Mean nearest-neighbour distance, surface energy and work function of films with (11-20) faces

GPAW 26.7.0 calculations with PBEsol gave the mean nearest-neighbour distance, surface energy and work function of the 14 films with (11-20) faces in the table.

```
crystal         crystal structure    film  mean nearest-neighbour distance (Å)  surface energy (J/m²)  work function (eV)
VSiC2(11-20)                  R3m   6.2 Å                               1.8475                  2.316               4.571
WSiC2(11-20)                 P3m1   7.7 Å                               1.8907                  2.246               4.642
AlB2(11-20)                P6/mmm  10.5 Å                               1.9141                  2.318               4.755
V2C(11-20)              CdI2 type   7.2 Å                               1.9758                  3.643               3.793
Ta2C(11-20)             CdI2 type   6.2 Å                               2.1141                  3.897               3.682
Co3Ge2(11-20)               P-6m2   3.9 Å                               2.3852                  1.617               4.857
Mn2BiAs(11-20)              P-6m2   5.7 Å                               2.5278                  1.096               4.402
YSi2(11-20)                P6/mmm   6.1 Å                               2.5742                  0.827               4.068
Sn2PbS3(11-20)              P-3m1   6.1 Å                               2.7033                  0.563               4.052
Ti(11-20)                     hcp   7.2 Å                               2.7219                  2.074               3.253
SrAlGa(11-20)               P-6m2   6.6 Å                               2.8103                  1.039               3.533
LiCdSn(11-20)            P6_3/mmc   4.8 Å                               2.9164                  0.562               4.086
ZrHf(11-20)               WC type   6.3 Å                               2.9779                  1.944               3.195
YSc(11-20)                WC type   6.9 Å                               3.2186                  1.155               3.013
```

Crystals with a larger mean nearest-neighbour distance tend to have a smaller work function. The tendency fails for LiCdSn(11-20) compared with Ta2C(11-20). Its mean nearest-neighbour distance is larger (2.9164 Å against 2.1141 Å), but its work function is larger (4.086 eV against 3.682 eV). Crystals that contain silicon (3 in the table) average 4.427 eV in work function, while the others average 3.875 eV. Co3Ge2(11-20) has the largest work function in the table (4.857 eV), and YSc(11-20) has the smallest work function (3.013 eV).